## Formation energy, minimum direct gap and density of crystals of four elements

The table lists the formation energy, minimum direct gap and density of 9 crystals of four elements, calculated with LDA in SIESTA 5.4.2. The mean atomic mass is not calculated but follows from the formula.

| crystal | structure | formation energy (eV/atom) | minimum direct gap (eV) | mean atomic mass (u) | density (g/cm³) |
|---|---|---|---|---|---|
| ZnSiAsP | I2_12_12_1 | -0.190 | 1.1 | 50 | 4.2 |
| Cd4Pb2SeS5 | P3m1 | -0.553 | 1.2 | 92 | 5.6 |
| Mg2PbTe2Se | Imm2 | -0.660 | 1.6 | 98 | 4.7 |
| CaMgAsI | Pmm2 | -1.032 | 1.4 | 67 | 3.2 |
| Na2Li2SeS | R3m | -1.257 | 2.8 | 28 | 2.4 |
| Na2CaH2Cl2 | P4/mmm | -1.324 | 2.2 | 23 | 1.8 |
| RbMgHBr2 | Pmmm | -1.502 | 3.9 | 54 | 3.9 |
| Cs2CdPbF6 | Fm-3m | -2.786 | 4.5 | 70 | 6.1 |
| SrCaZr2O6 | P4/mmm | -3.680 | 3.5 | 41 | 5.0 |

Formation energy and minimum direct gap tend to run opposite ways: a higher formation energy mostly means a smaller minimum direct gap. The tendency fails for Mg2PbTe2Se compared with CaMgAsI: formation energy -0.660 eV/atom against -1.032 eV/atom, yet minimum direct gap 1.6 eV against 1.4 eV, so its minimum direct gap is larger despite its higher formation energy. The minimum direct gap is largest for Cs2CdPbF6 and smallest for ZnSiAsP, at 4.5 eV and 1.1 eV.